## Table of volume per atom, formation energy and elastic constant C33 for crystals that contain silicon

Using UPET 0.3.1 with PET-OMat-S, the volume per atom, formation energy and elastic constant C33 were computed for 14 crystals that contain silicon. The table below summarises the results.

```
crystal              volume per atom (Å³)  formation energy (eV/atom)  C33 (GPa)
Si3Sb4 (P6_3/m)                     32.97                        0.39       51.7
LaGaNi2Si (I4mm)                    17.10                       −0.66      116.5
FeCoNi2Si8 (P4mm)                   13.02                       −0.38      188.6
CoPt2Si6 (P-3m1)                    15.09                       −0.44      216.4
TiNbSi (P-62m)                      16.00                       −0.69      224.5
Co2RuSi6 (P-3m1)                    13.63                       −0.38      227.4
VIrSi (P-62m)                       14.00                       −0.61      241.1
Ti3Ir3Si2Ge (P-62m)                 15.01                       −0.86      254.5
TiCrSiC (R3m)                       11.94                       −0.41      269.1
Al2Ni7Si2 (P-6m2)                   11.85                       −0.47      286.8
RuMoSi (P-62m)                      14.15                       −0.35      333.9
IrRuSiGe (P4mm)                     13.84                       −0.30      341.2
Si6GeC7 (I-4m2)                     10.71                       −0.17      366.2
TiCo6Si2Ge4 (P-6m2)                 12.55                       −0.38      435.2
```

Of the crystals in the table, TiCo6Si2Ge4 had the highest elastic constant C33, at 435.2 GPa, and Si3Sb4 the lowest, at 51.7 GPa. Crystals with a higher elastic constant C33 tended to have a smaller volume per atom. This tendency did not hold for Ti3Ir3Si2Ge and FeCoNi2Si8. Although Ti3Ir3Si2Ge had the higher elastic constant C33 (254.5 GPa against 188.6 GPa), its volume per atom of 15.01 Å³ was larger than the 13.02 Å³ of FeCoNi2Si8. The tendency was likewise broken by RuMoSi relative to Co2RuSi6. With 333.9 GPa, the elastic constant C33 of RuMoSi was higher than the 227.4 GPa of Co2RuSi6, whereas the volume per atom of RuMoSi was larger, at 14.15 Å³ compared with 13.63 Å³. The 4 crystals that contain germanium had a mean elastic constant C33 of 349.3 GPa, compared with 215.6 GPa for the others.